Crystals of two elements: calculated density of states near the Fermi level and net spin moment per atom

The following table gives density of states near the Fermi level and net spin moment per atom for 13 crystals of two elements. The values were obtained with PBEsol, as implemented in VASP 6.6.1.

\begin{tabular}{lrrr}
\hline
crystal & structure & DOS within 0.2 eV of the Fermi level (states/eV per atom) & net moment per atom (μB) \\
\hline
FeRu & CsCl type & 1.268 & 1.4 \\
Fe3Co5 & P3m1 & 1.244 & 1.1 \\
FeNi3 & P4/mmm & 1.224 & 1.1 \\
FeNi7 & Fm-3m & 1.219 & 0.9 \\
CoNi & P2/m & 1.133 & 1.1 \\
FeCo6 & R-3m & 1.129 & 1.7 \\
Co7Pd & Fmmm & 1.117 & 1.5 \\
CoPd & Pm & 1.031 & 1.1 \\
FePd3 & R-3m & 0.971 & 1.0 \\
Ti2Co & I4/mmm & 0.892 & 0.1 \\
CoAg & P4/nmm & 0.755 & 0.8 \\
Mn2Se3 & R-3c & 0.634 & 0.0 \\
Al5Co3 & Im-3m & 0.542 & 0.1 \\
\hline
\end{tabular}

In this set, Al5Co3 has the lowest density of states near the Fermi level, 0.542 states/eV per atom, and FeRu the highest, 1.268 states/eV per atom. In general, the net spin moment per atom is larger where the density of states near the Fermi level is higher.

The tendency fails for Fe3Co5 and FeCo6. Although Fe3Co5 has the higher density of states near the Fermi level, 1.244 states/eV per atom against 1.129 states/eV per atom, its net spin moment per atom of 1.1 μB is smaller than the 1.7 μB of FeCo6. Crystals that contain iron, 6 in this table, reach a mean density of states near the Fermi level of 1.176 states/eV per atom. The remaining crystals have a mean of 0.872 states/eV per atom.